### Calculated bulk modulus and shear modulus of crystals that contain hafnium

Below, 15 crystals that contain hafnium are listed together with their bulk modulus and shear modulus. All values were obtained from calculations with PET-OMAD-S+D3(BJ) in UPET.

<table>
<tr><th>crystal</th><th>bulk modulus (GPa)</th><th>shear modulus (GPa)</th></tr>
<tr><td>HfSi2GeO8 (Pm)</td><td>260.9</td><td>152.5</td></tr>
<tr><td>HfSi7C8 (Pm)</td><td>205.0</td><td>125.3</td></tr>
<tr><td>HfO2 (P4_2/nmc)</td><td>196.6</td><td>87.2</td></tr>
<tr><td>Hf2Si3C5 (P3m1)</td><td>181.7</td><td>47.7</td></tr>
<tr><td>Hf2SiN4 (I-42d)</td><td>197.3</td><td>89.8</td></tr>
<tr><td>Hf5GeN8 (Pm)</td><td>145.1</td><td>48.0</td></tr>
<tr><td>HfSnCl8 (P-1)</td><td>13.6</td><td>8.0</td></tr>
<tr><td>HfSiC2 (R3m)</td><td>171.8</td><td>53.4</td></tr>
<tr><td>Hf3Si3N8 (C2)</td><td>180.8</td><td>77.7</td></tr>
<tr><td>Hf3Si3N8 (P-6)</td><td>136.6</td><td>43.2</td></tr>
<tr><td>ZrHf3Pb4S12 (Pm)</td><td>38.6</td><td>27.5</td></tr>
<tr><td>ZrHfSi2Se2 (Imma)</td><td>126.5</td><td>85.0</td></tr>
<tr><td>HfSnCl8 (P2)</td><td>13.3</td><td>7.9</td></tr>
<tr><td>Hf3Ge3N8 (P-6)</td><td>130.3</td><td>34.5</td></tr>
<tr><td>HfSe2 (Pa-3)</td><td>94.2</td><td>27.7</td></tr>
</table>

As a rule, crystals whose bulk modulus is higher also have a higher shear modulus. An exception is formed by Hf2Si3C5 and ZrHfSi2Se2: Hf2Si3C5 has the higher bulk modulus (181.7 GPa against 126.5 GPa), yet its shear modulus is lower (47.7 GPa against 85.0 GPa).

The mean bulk modulus is 182.6 GPa among the 8 crystals that contain silicon and 90.2 GPa among the others. Values of bulk modulus extend from 13.3 GPa, calculated for HfSnCl8 (P2), up to 260.9 GPa, calculated for HfSi2GeO8.